For 12 crystals of space group R3, the longitudinal speed of sound, shear modulus and mean nearest-neighbour distance were calculated with PET-MAD-S 1.6+D3(BJ) using UPET 0.3.1, and the table gives the results.

| crystal | longitudinal speed of sound (km/s) | shear modulus (GPa) | mean nearest-neighbour distance (Å) |
|---|---|---|---|
| Hg3SeS2 | 3.0 | 12.0 | 2.570 |
| Li2VBiO6 | 5.7 | 61.5 | 1.880 |
| Li2BiSbO6 | 6.0 | 88.3 | 1.969 |
| Sc3Ga3WO12 | 6.7 | 74.8 | 1.922 |
| Si3Ge3N8 | 9.4 | 133.4 | 1.756 |
| Al3Ga3WO12 | 7.7 | 103.7 | 1.882 |
| ScAlGa2Se6 | 4.5 | 22.7 | 2.517 |
| Ga3In3WO12 | 5.7 | 51.1 | 1.939 |
| Hf3Si3N8 | 6.0 | 85.3 | 1.796 |
| La2CdNiO6 | 5.3 | 40.5 | 2.018 |
| SiBPN4 | 11.4 | 92.0 | 1.493 |
| AlGaIn2S6 | 5.6 | 33.0 | 2.438 |

Of all entries, SiBPN4 reaches the highest longitudinal speed of sound (11.4 km/s) and Hg3SeS2 the lowest (3.0 km/s). Crystals with a higher longitudinal speed of sound mostly have a higher shear modulus as well.

The tendency fails for Sc3Ga3WO12 and Li2BiSbO6. Although Sc3Ga3WO12 has the higher longitudinal speed of sound, 6.7 km/s against 6.0 km/s, its shear modulus of 74.8 GPa is lower than the 88.3 GPa of Li2BiSbO6. A mean longitudinal speed of sound of 8.9 km/s holds for the 3 crystals that contain silicon. The remaining ones average 5.6 km/s.